Results for molybdenum vacancies: density of states near the Fermi level, maximum shift of a host atom, outward shift of the neighbours and defect formation energy

I ran PBE+D3(BJ) calculations in GPAW 26.7.0 for 11 molybdenum vacancies, and the table gives the resulting density of states near the Fermi level, maximum shift of a host atom, outward shift of the neighbours and defect formation energy.

| crystal | crystal structure | defect | DOS within 0.4 eV of the Fermi level (states/eV per atom) | max. shift of a host atom (Å) | mean outward shift of neighbours (Å) | defect formation energy (eV) |
|---|---|---|---|---|---|---|
| NbMoS4 | P-3m1 | Mo vacancy, cell of 35 atoms | 0.42 | 0.318 | 0.014 | 6.3 |
| TaMoSeS3 | P3m1 | Mo vacancy, cell of 23 atoms | 0.63 | 0.112 | -0.007 | 5.8 |
| TaMo3S8 | P-6m2 | Mo vacancy (site 1 of 2), cell of 35 atoms | 0.40 | 0.109 | 0.063 | 6.9 |
| NbMo3S8 | P-6m2 | Mo vacancy (site 1 of 2), cell of 35 atoms | 0.41 | 0.109 | 0.059 | 6.9 |
| VMoTe3S | P3m1 | Mo vacancy, cell of 23 atoms | 0.59 | 0.107 | -0.095 | 2.9 |
| NbWMo2S8 | P3m1 | Mo vacancy (site 2 of 2), cell of 35 atoms | 0.43 | 0.100 | 0.053 | 6.9 |
| TaWMo2S8 | Pmm2 | Mo vacancy (site 2 of 2), cell of 23 atoms | 0.59 | 0.061 | 0.023 | 6.9 |
| Ta2Mo2Se7S | P3m1 | Mo vacancy (site 2 of 2), cell of 35 atoms | 0.62 | 0.059 | 0.002 | 5.5 |
| TaMoS4 | P-6m2 | Mo vacancy, cell of 23 atoms | 0.68 | 0.057 | 0.039 | 6.9 |
| TaWMo2Se8 | Pmm2 | Mo vacancy (site 2 of 2), cell of 23 atoms | 0.61 | 0.054 | -0.042 | 5.3 |
| TiMoSe4 | P-6m2 | Mo vacancy, cell of 23 atoms | 0.60 | 0.031 | -0.022 | 5.3 |

In terms of outward shift of the neighbours, the Mo vacancy in TaMo3S8 was at the top with 0.063 Å and the Mo vacancy in VMoTe3S at the bottom with -0.095 Å. Crystals with a larger outward shift of the neighbours mostly had a higher defect formation energy as well. The Mo vacancy in Ta2Mo2Se7S and the Mo vacancy in TaMoSeS3 did not fit this. The outward shift of the neighbours of the Mo vacancy in Ta2Mo2Se7S was larger (0.002 Å against -0.007 Å), but its defect formation energy was lower, 5.5 eV against 5.8 eV. I split the table into the 3 crystals that contain niobium and the remainder. The mean outward shift of the neighbours was 0.042 Å for the first group and -0.005 Å for the second. The defects were neutral, and their energies were for atoms exchanged with the pure elements.